**Results for crystals that contain titanium: density, density of states near the Fermi level, maximum zone-centre phonon frequency without LO shift and volume per atom**

Using GPAW, r2SCAN calculations were carried out for 9 crystals that contain titanium. The table holds their calculated density, density of states near the Fermi level, maximum zone-centre phonon frequency without LO shift and volume per atom.

| crystal | density (g/cm³) | DOS within 0.2 eV of the Fermi level (states/eV per atom) | max. phonon at Γ, no LO shift (cm⁻¹) | volume per atom (Å³) |
|---|---|---|---|---|
| HfTiB4 (P6/mmm) | 8.1 | 0.1 | 858.0 | 9.23 |
| TiAl6W (P4/mmm) | 5.4 | 0.3 | 382.8 | 15.17 |
| TiSi (Cmmm) | 4.4 | 0.5 | 368.8 | 14.44 |
| Ti3Au (Pm-3n) | 8.6 | 0.9 | 317.8 | 16.49 |
| TiGe (NiAs type) | 5.6 | 0.3 | 309.9 | 17.87 |
| TiAl (P4/nmm) | 3.8 | 0.9 | 292.8 | 16.34 |
| TiSi (P4/nmm) | 4.2 | 0.9 | 282.5 | 15.06 |
| TiGa (P4/nmm) | 6.0 | 0.9 | 226.8 | 16.30 |
| TiCo2Bi (Heusler) | 10.8 | 1.3 | 191.0 | 14.44 |

The maximum zone-centre phonon frequency without LO shift was highest for HfTiB4, with 858.0 cm⁻¹, and lowest for TiCo2Bi, with 191.0 cm⁻¹. The density of states near the Fermi level mostly fell as the maximum zone-centre phonon frequency without LO shift rose across the table. Against this, TiSi (Cmmm) had a higher maximum zone-centre phonon frequency without LO shift than TiGe (368.8 cm⁻¹ and 309.9 cm⁻¹), while its density of states near the Fermi level was higher (0.5 states/eV per atom and 0.3 states/eV per atom).